For 6 crystals that contain oxygen we calculated the static permittivity and band gap with RPBE, using the unnamed plane-wave code. The results are collected in the table below.

| crystal | static relative permittivity | band gap (eV) |
|---|---|---|
| ZrO2 (Pca2_1) | 32.21 | 3.90 |
| CaSO4 (F-43m) | 3.56 | 4.76 |
| ZrO2 (I4_1/amd) | 18.63 | 3.89 |
| ZrO2 (P4_2/mnm) | 51.16 | 3.55 |
| LiAlO2 (R-3m) | 13.54 | 5.97 |
| BaTiO3 (R3m) | 26.97 | 2.86 |

The table shows an inverse tendency between static permittivity and band gap. A higher static permittivity mostly comes with a smaller band gap. A counterexample: ZrO2 (Pca2_1) (static permittivity 32.21, band gap 3.90 eV) and ZrO2 (I4_1/amd) (static permittivity 18.63, band gap 3.89 eV). The static permittivity of ZrO2 (Pca2_1) is higher, yet its band gap is larger.

Group the rows into the 3 crystals that contain zirconium and the rest. The first group has a mean static permittivity of 34.00, the second a mean of 14.69. Of the crystals listed, ZrO2 (P4_2/mnm) has the highest static permittivity (51.16) and CaSO4 has the lowest static permittivity (3.56).